The table lists 9 crystals of four elements together with their minimum direct gap and effective hole mass. All values were calculated with LDA in GPAW with local orbitals. The geometries used here come from an earlier relaxation with PBE+D3(BJ).

| crystal | structure | minimum direct gap (eV) | hole mass (mₑ) |
|---|---|---|---|
| LiSbBr2F2 | Pmn2_1 | 2.71 | 1.4 |
| WMoTeS3 | P3m1 | 1.25 | 0.9 |
| ZrHfSn2S8 | P3m1 | 1.46 | 0.8 |
| WMoSe2S2 | P-6m2 | 1.17 | 0.7 |
| W3MoSe2S6 | Cm | 1.44 | 0.7 |
| YPbPI2 | P-6m2 | 0.74 | 0.6 |
| Al4Te2SeS | Cm | 1.09 | 0.4 |
| Ga4Te2SeS | Cm | 0.43 | 0.2 |
| BiAsTeSe2 | R3m | 0.37 | 0.2 |

There is a general trend between the effective hole mass and the minimum direct gap. It is not strict, but a larger effective hole mass mostly means a larger minimum direct gap. An exception to the trend: WMoTeS3 has a larger effective hole mass than ZrHfSn2S8 (0.9 mₑ against 0.8 mₑ), but a smaller minimum direct gap (1.25 eV against 1.46 eV). Split the table into two groups. The 5 crystals that contain selenium have a mean effective hole mass of 0.4 mₑ. The others have a mean of 0.9 mₑ.